## Results for films that contain oxygen: band gap, ionisation energy and electron affinity

For 6 films that contain oxygen, the table gives the band gap, ionisation energy and electron affinity. The values come from calculations with HSE06+D3(BJ), carried out in the unnamed plane-wave code. The calculations start from structures relaxed with another method, PBEsol.

| crystal | crystal structure | film | band gap (eV) | ionisation energy (eV) | electron affinity (eV) |
|---|---|---|---|---|---|
| BiVO4(100) | P4/nbm | 11.2 Å | 2.8 | 7.8 | 4.991 |
| SiO2(10-10) | P3_121 | 10.0 Å | 5.6 | 9.2 | 3.540 |
| Li2VAlO4(100) | Pmmn | 10.1 Å | 3.0 | 4.4 | 1.399 |
| Ag2O(111) | Pn-3m | 8.2 Å | 1.5 | 5.6 | 4.020 |
| ZrTiO4(100) | Pmn2_1 | 5.8 Å | 5.8 | 8.6 | 2.828 |
| Gd2O3(0001) | P-3m1 | 17.5 Å | 5.3 | 6.9 | 1.648 |

Among these crystals, ZrTiO4(100) reaches the largest band gap. The crystal with the smallest band gap is Ag2O(111). The band gap and the ionisation energy mostly rise together in this table. Li2VAlO4(100) and BiVO4(100) form an exception. The band gap of Li2VAlO4(100) (3.0 eV) is larger than that of BiVO4(100) (2.8 eV). Even so, the ionisation energy of Li2VAlO4(100) (4.4 eV) is lower than that of BiVO4(100) (7.8 eV).